Here are 17 crystals that contain palladium. The columns show electron mean free path at 300 K and minimum optical phonon frequency. These are calculated values. The method is r2SCAN, and the program is the unnamed code.

| crystal | structure | electron mean free path at 300 K (nm) | min. optical phonon at Γ (cm⁻¹) |
|---|---|---|---|
| InAuPd2 | P-3m1 | 13 | 66 |
| PdTe | NiAs type | 5 | 74 |
| AgPd | WC type | 35 | 77 |
| InAuPdSn | P3m1 | 8 | 78 |
| Au3Pd | I4/mmm | 44 | 86 |
| LaPd3 | Cu3Au type | 26 | 94 |
| InAuPd2 | P4/mmm | 25 | 95 |
| CdPd | WC type | 21 | 101 |
| PdPt3 | I4/mmm | 5 | 104 |
| PdSn | NiAs type | 9 | 104 |
| InCuPd2 | I4/mmm | 32 | 118 |
| CuPd2 | I4/mmm | 21 | 121 |
| PdPtGe | I-4m2 | 22 | 122 |
| PdPt | P4/mmm | 7 | 145 |
| Cu3Pd | Cu3Au type | 33 | 147 |
| Ti2Pd | I4/mmm | 8 | 152 |
| CoPdO2 | R-3m | 49 | 162 |

Compare the minimum optical phonon frequency with the electron mean free path at 300 K. No clear pattern appears. Group the crystals by whether they contain platinum. The 3 that do average 11 nm in electron mean free path at 300 K. The others average 24 nm. AgPd and InAuPdSn are close in minimum optical phonon frequency, with 77 cm⁻¹ and 78 cm⁻¹. They differ clearly in electron mean free path at 300 K. The values are 35 nm and 8 nm.